The table holds 11 crystals of space group R-3 with their birefringence, lattice parameter a and electronic permittivity, all calculated with r2SCAN+D3(BJ) using the unnamed plane-wave code.

\begin{tabular}{lrrr}
\hline
crystal & birefringence, extraordinary less ordinary index & a (Å) & electronic relative permittivity \\
\hline
La2MgTiO6 & -0.063 & 5.57 & 4.859 \\
La2MgGeO6 & -0.039 & 5.50 & 4.386 \\
La2MgSiO6 & -0.016 & 5.38 & 4.371 \\
HfCdO3 & -0.085 & 5.51 & 4.288 \\
LiNbO3 & -0.387 & 5.19 & 4.195 \\
LiTaO3 & -0.323 & 5.19 & 3.910 \\
MgHfO3 & -0.137 & 5.29 & 3.715 \\
CaSnO3 & -0.084 & 5.49 & 3.577 \\
MgSnO3 & -0.088 & 5.25 & 3.557 \\
TiZnF6 & 0.020 & 5.04 & 2.599 \\
HfZnF6 & 0.013 & 5.20 & 2.260 \\
\hline
\end{tabular}

- The lattice parameter a runs from 5.04 Å for TiZnF6 up to 5.57 Å for La2MgTiO6.
- I see a tendency for the electronic permittivity to be higher where the lattice parameter a is larger.
- One exception is CaSnO3: its lattice parameter a is larger than that of LiNbO3 (5.49 Å against 5.19 Å), yet its electronic permittivity is lower (3.577 against 4.195).
- Similar lattice parameter a, different electronic permittivity: LiNbO3 has 5.19 Å and 4.195, HfZnF6 has 5.20 Å and 2.260.